**Films with (11-20) faces that contain nitrogen: work function, mean nearest-neighbour distance and surface energy**

This table holds calculated work function, mean nearest-neighbour distance and surface energy for 9 films with (11-20) faces that contain nitrogen. The method was PBEsol, and the program was Quantum ESPRESSO 7.5.

| crystal | crystal structure | film | work function (eV) | mean nearest-neighbour distance (Å) | surface energy (J/m²) |
|---|---|---|---|---|---|
| GaInSbN(11-20) | P3m1 | 5.8 Å | 4.7 | 2.1293 | 0.411 |
| InBAsN(11-20) | R3m | 5.2 Å | 4.8 | 1.7663 | 0.951 |
| Nb2CN(11-20) | P3m1 | 4.9 Å | 4.0 | 1.9944 | 1.577 |
| NbMoN2(11-20) | P-6m2 | 8.8 Å | 4.2 | 2.0850 | 1.957 |
| WMo2N3(11-20) | P-6m2 | 5.7 Å | 4.5 | 2.0711 | 2.189 |
| MoN(11-20) | WC type | 5.7 Å | 4.4 | 2.0717 | 2.226 |
| HfWN2(11-20) | P-6m2 | 5.8 Å | 4.1 | 2.0819 | 2.696 |
| ZrTiN2(11-20) | R-3m | 9.3 Å | 2.8 | 2.0839 | 2.793 |
| NbN(11-20) | NiAs type | 4.4 Å | 4.0 | 2.0283 | 2.861 |

NbN(11-20) has the highest surface energy in the table, 2.861 J/m². The lowest belongs to GaInSbN(11-20), with 0.411 J/m². Crystals with a larger work function mostly have a lower surface energy. MoN(11-20) and Nb2CN(11-20) go against this tendency. The work function of MoN(11-20) is 4.4 eV and that of Nb2CN(11-20) is 4.0 eV, but the surface energy of MoN(11-20), 2.226 J/m², is higher than that of Nb2CN(11-20), 1.577 J/m².